Results: effective electron mass and minimum direct gap for crystals that contain oxygen

Below are the effective electron mass and minimum direct gap for 16 crystals that contain oxygen. All values are my own calculations, done with r2SCAN in VASP 6.6.1. The geometries come from an earlier relaxation with PBEsol.

```
crystal     structure  electron mass (mₑ)  minimum direct gap (eV)
SiO2           I4/mmm               0.609                      6.0
ZnCO3            R-3c               0.695                      5.3
ZnSiO3            R32               0.333                      4.3
ScAl2InO6          Cm               0.396                      4.3
ZrHfGe2O8        C222               0.555                      3.7
LaYV2O8         I-4m2               1.221                      3.3
CaTeO3         P2_1/m               0.999                      3.2
KLuSn2O6       P4/mmm               0.246                      2.9
Hf2GeO6         P-3m1               0.899                      2.8
Ti2N2O         Cmc2_1               0.907                      2.5
LiAl4Ag3O8         C2               0.448                      1.9
ZnCdGe4O10       Amm2               0.234                      1.8
CsLaSn2O6       I-42m               0.329                      1.7
ZrGeO4          P-4m2               0.291                      1.6
WGe3O8             C2               0.723                      1.5
CuRhO2           R-3m               0.563                      1.5
```

The effective electron mass is almost equal for ZrHfGe2O8 and CuRhO2, 0.555 mₑ against 0.563 mₑ, yet the minimum direct gap differs clearly, 3.7 eV against 1.5 eV. I see no clear relation between effective electron mass and minimum direct gap in this table.